Density, effective electron mass and mean nearest-neighbour distance of crystals that contain nickel

Below you'll find the density, effective electron mass and mean nearest-neighbour distance of 6 crystals that contain nickel. Everything was calculated in VASP at the r2SCAN level.

```
crystal             structure  density (g/cm³)  electron mass (mₑ)  mean nearest-neighbour distance (Å)
NiSnO3                    R3c             6.81                 0.3                               2.0381
Hf4NiPt3Ge4               R3m            12.33                 1.1                               2.5881
Mg3NiO4                 Pm-3m             4.44                 1.4                               2.0907
NaNiF3       cubic perovskite             3.82                 2.3                               2.1230
K2SrNiN6O12              Fm-3             2.93                 4.1                               1.5202
Na2CrNiF7                Imma             3.58                 2.5                               1.9941
```

Of all the crystals listed, Hf4NiPt3Ge4 comes out with the highest density, 12.33 g/cm³, while K2SrNiN6O12 has the lowest, 2.93 g/cm³. Effective electron mass and density mostly pull in opposite directions in this table. Hf4NiPt3Ge4 and NiSnO3 don't follow the trend. The effective electron mass of Hf4NiPt3Ge4 is 1.1 mₑ, that of NiSnO3 0.3 mₑ, yet Hf4NiPt3Ge4 has the higher density: 12.33 g/cm³ against 6.81 g/cm³.